**Films that contain zinc: ionisation energy and minimum direct gap**

Let's look at 10 films that contain zinc. We use SIESTA 5.4.2 with PBEsol+D3(BJ) to calculate their ionisation energy and minimum direct gap, and the table sums them up. The structures we start from come out of an earlier relaxation with PBE, not with the method used here.

```
crystal            crystal structure   film  ionisation energy (eV)  minimum direct gap (eV)
ZnS(11-20)                       R3m  3.8 Å                   6.150                    3.505
Zn3HgS4(010)                      Cm  3.9 Å                   6.104                    2.939
MgZn3Se2S2(11-20)               P3m1  6.0 Å                   6.037                    2.647
Mg2ZnO3(010)                    Immm  6.4 Å                   4.933                    2.517
Zn3Se2S(11-20)                  P3m1  8.0 Å                   5.977                    2.240
MgZn3O4(11-20)                  P3m1  6.6 Å                   5.904                    1.936
Zn5TeSeS3(100)                  Imm2  8.0 Å                   5.129                    1.648
MgZn2CdO4(11-20)                P3m1  6.7 Å                   5.868                    1.530
ZnSiN2(11-20)                    R3m  7.7 Å                   5.554                    1.247
Zn3GeO4(11-20)                   R3m  8.5 Å                   5.482                    1.162
```

The ionisation energy runs from 4.933 eV for Mg2ZnO3(010) up to 6.150 eV for ZnS(11-20). When the minimum direct gap goes up, the ionisation energy mostly goes up with it. Take Mg2ZnO3(010) and MgZn2CdO4(11-20). The minimum direct gap of Mg2ZnO3(010) is larger, 2.517 eV against 1.530 eV, but its ionisation energy, 4.933 eV, is lower than that of MgZn2CdO4(11-20), 5.868 eV.